## Computed density of states near the Fermi level and degree of spin polarisation near the Fermi level in crystals that contain hafnium

Using CP2K 2026.2 with PBEsol, I calculated the density of states near the Fermi level and degree of spin polarisation near the Fermi level of 9 crystals that contain hafnium, as listed below. The geometries came from an earlier relaxation with r2SCAN. The mean atomic mass did not need a calculation and simply followed from the chemical formula.

| crystal | DOS within 0.2 eV of the Fermi level (states/eV per atom) | mean atomic mass (u) | degree of spin polarisation (%) |
|---|---|---|---|
| Ba2HfRuO6 (P4/mmm) | 0.34 | 65.02 | 5.03 |
| Zr2HfCrN4 (C2/m) | 0.42 | 58.62 | 18.85 |
| HfNbV2N4 (P4/mmm) | 0.70 | 53.66 | 41.17 |
| Ba2HfRuO6 (Fm-3m) | 0.28 | 65.02 | 95.61 |
| Sr2HfRuO6 (C2/m) | 0.27 | 55.08 | 96.52 |
| Sr2HfRuO6 (I4/m) | 0.28 | 55.08 | 97.59 |
| HfVO4 (P4/mmm) | 0.37 | 48.90 | 100.00 |
| HfVO4 (R-3m) | 0.50 | 48.90 | 100.00 |
| HfVO4 (Cmmm) | 0.48 | 48.90 | 100.00 |

The mean atomic mass and the degree of spin polarisation near the Fermi level tended to move in opposite directions: where the mean atomic mass was higher, the degree of spin polarisation near the Fermi level was mostly lower. This did not hold for Ba2HfRuO6 (Fm-3m) compared with Zr2HfCrN4. With a higher mean atomic mass of 65.02 u against 58.62 u, Ba2HfRuO6 (Fm-3m) still had a higher degree of spin polarisation near the Fermi level, 95.61 % against 18.85 %.